Computed volume per atom and density of selected crystals that contain barium

For 14 crystals that contain barium, the volume per atom and density were calculated with VASP 6.6.1 at the PBE level and are given in the table. Values of the mean atomic mass follow from the composition and were not obtained from the calculations.

\begin{tabular}{lrrr}
\hline
crystal & volume per atom (Å³) & density (g/cm³) & mean atomic mass (u) \\
\hline
K3BaF5 (P-62m) & 21.7 & 3.0 & 39 \\
BaLiF3 (cubic perovskite) & 13.2 & 5.0 & 40 \\
BaBe3 (Fm-3m) & 18.8 & 3.6 & 41 \\
BaLi2S2 (P-3m1) & 23.1 & 3.1 & 43 \\
BaC3 (P6\_3/mmc) & 21.2 & 3.4 & 43 \\
BaH (rock salt) & 25.0 & 4.6 & 69 \\
Rb4BaSe3 (I4/mcm) & 37.1 & 4.0 & 90 \\
BaY (CsCl type) & 44.0 & 4.3 & 113 \\
Ba4Sb2N (I4/mmm) & 37.6 & 5.1 & 115 \\
BaTa3O2 (R-3m) & 23.1 & 8.5 & 119 \\
Ba2AsTe (P-6m2) & 50.9 & 3.9 & 119 \\
Ba4Er (Fd-3m) & 60.0 & 4.0 & 143 \\
Ba3Hf (Cu3Au type) & 44.5 & 5.5 & 148 \\
Ba3Pb2 (Pm-3m) & 59.1 & 4.6 & 165 \\
\hline
\end{tabular}

For most crystals in the table, a higher mean atomic mass corresponds to a larger volume per atom. One exception is BaTa3O2. Its mean atomic mass is higher than that of Rb4BaSe3 (119 u against 90 u), but its volume per atom, 23.1 Å³, is smaller than that of Rb4BaSe3, 37.1 Å³. BaBe3 and K3BaF5 form another exception. Although BaBe3 has a higher mean atomic mass than K3BaF5 (41 u and 39 u), the volume per atom of BaBe3 (18.8 Å³) is smaller than that of K3BaF5 (21.7 Å³). The largest volume per atom in the table is that of Ba4Er, 60.0 Å³, and the smallest is that of BaLiF3, 13.2 Å³.